**Calculated mean nearest-neighbour distance, density and band gap for elemental crystals**

The table lists the mean nearest-neighbour distance, density and band gap of 8 elemental crystals, calculated with rev-vdW-DF2 in Quantum ESPRESSO.

```json
[
  {"crystal": "N (Pa-3)", "mean nearest-neighbour distance (Å)": 1.1079, "density (g/cm³)": 1.09, "band gap (eV)": 7.194},
  {"crystal": "N (Immm)", "mean nearest-neighbour distance (Å)": 1.1047, "density (g/cm³)": 1.07, "band gap (eV)": 7.014},
  {"crystal": "N (P6_3/mmc)", "mean nearest-neighbour distance (Å)": 1.1086, "density (g/cm³)": 1.06, "band gap (eV)": 6.895},
  {"crystal": "O (C2/m)", "mean nearest-neighbour distance (Å)": 1.2156, "density (g/cm³)": 2.24, "band gap (eV)": 1.101},
  {"crystal": "Ge (R-3m)", "mean nearest-neighbour distance (Å)": 2.4998, "density (g/cm³)": 5.16, "band gap (eV)": 0.000},
  {"crystal": "Br (Immm)", "mean nearest-neighbour distance (Å)": 2.6225, "density (g/cm³)": 4.44, "band gap (eV)": 0.000},
  {"crystal": "Pd (hcp)", "mean nearest-neighbour distance (Å)": 2.7491, "density (g/cm³)": 11.72, "band gap (eV)": 0.000},
  {"crystal": "As (Pm-3m)", "mean nearest-neighbour distance (Å)": 2.7219, "density (g/cm³)": 6.17, "band gap (eV)": 0.000}
]
```

- Compared pair by pair, the crystal whose mean nearest-neighbour distance is larger usually has the smaller band gap.
- The tendency does not hold for N (Pa-3) and N (Immm). Although N (Pa-3) has a larger mean nearest-neighbour distance (1.1079 Å against 1.1047 Å), its band gap of 7.194 eV is larger than the 7.014 eV of N (Immm).
- The 3 crystals that contain nitrogen have a mean band gap of 7.034 eV, the others a mean of 0.220 eV.